# Calculated mean nearest-neighbour distance, ionisation energy and electron affinity, films that contain oxygen

For 6 films that contain oxygen, the mean nearest-neighbour distance, ionisation energy and electron affinity were calculated with PBE in CP2K and collected in the table below.

```
crystal	crystal structure	film	mean nearest-neighbour distance (Å)	ionisation energy (eV)	electron affinity (eV)
LaLu2YO6(11-20)	–	8 Å, Y at the surface	2.1675	4.366	1.79
LaTi2TaO8(100)	I-4m2	7.1 Å	1.8713	6.794	3.68
SrTiO3(100)	I4/mcm	11.0 Å	2.0052	6.270	3.80
SiO2(110)	rutile	9.0 Å	1.7465	7.867	4.48
Cd2As2O7(110)	C2/m	16.7 Å	1.8229	7.228	5.59
SiGeO4(100)	P-42_1m	6.5 Å	1.7779	8.591	5.80
```

Where the ionisation energy was higher, the electron affinity was mostly larger too. An example that did not follow was LaTi2TaO8(100) against SrTiO3(100). The ionisation energy was 6.794 eV for LaTi2TaO8(100) and 6.270 eV for SrTiO3(100), yet the electron affinity of LaTi2TaO8(100) (3.68 eV) was smaller than that of SrTiO3(100) (3.80 eV). The electron affinity was largest for SiGeO4(100) and smallest for LaLu2YO6(11-20), with values of 5.80 eV and 1.79 eV.